We calculated the band gaps of 12 crystals of space group Cm that contain sulfur with LDA. The calculations were run in SIESTA. The results are in the table. The structures used here come from an earlier relaxation with r2SCAN. Unlike the other columns, the mean atomic mass is not calculated. It is taken from the formula.

```
crystal        band gap (eV)  mean atomic mass (u)
Ti5Se3S                0.000                 56.48
Al3InS6                1.129                 38.81
NaGaHg2Se3S            0.414                 95.36
Cd5HgS6                0.701                 79.58
Mg2SeS                 2.791                 39.91
Zr5Se3S                0.000                 80.57
Cd2SeS                 0.712                 83.96
Cd6TeSeS4              0.333                 84.11
Zn6Se5S                1.386                 68.27
Hf5Se3S                0.000                129.05
Li3AlGa2Se3S3          0.770                 43.36
GaCuHg2Se3S            0.000                100.43
```

Crystals with a larger band gap mostly have a lower mean atomic mass. This is a trend, not a strict rule. Cd2SeS does not fit the trend when compared with Ti5Se3S. It has the larger band gap of the two (0.712 eV and 0.000 eV). However, its mean atomic mass is higher (83.96 u and 56.48 u).